**Table of band gaps for crystals that contain calcium**

Using VASP 6.6.1, the band gaps of the 7 crystals that contain calcium collected in this table were computed with HSE06. Structural relaxation had been carried out separately with PBEsol, prior to the calculations reported here. Mean atomic masses were obtained from the formulas and are not outputs of the calculations.

| crystal | structure | band gap (eV) | mean atomic mass (u) |
|---|---|---|---|
| CaCu2GeTe4 | Aem2 | 0.0 | 93.8 |
| CaGe2 | R-3m | 0.0 | 61.8 |
| CaGaGeH | P3m1 | 0.9 | 45.9 |
| SrCaTi2O6 | Amm2 | 3.5 | 31.9 |
| Na2CaZrO4 | C2/m | 5.3 | 30.2 |
| Ca2ZrSnO6 | Fm-3m | 5.4 | 38.6 |
| CaTiO3 | R-3 | 5.4 | 27.2 |

- A mean band gap of 0.3 eV is found for the 3 entries that contain germanium, while the remaining entries give 4.9 eV.
- In most cases, a higher mean atomic mass goes together with a smaller band gap.
- One deviation concerns Ca2ZrSnO6 and Na2CaZrO4, where the mean atomic mass is higher for Ca2ZrSnO6 (38.6 u, compared with 30.2 u for Na2CaZrO4) but the band gap of Ca2ZrSnO6 (5.4 eV) is larger than that of Na2CaZrO4 (5.3 eV).

Calculations of this kind do not show whether all of these crystals can be made, and some of them exist only on paper.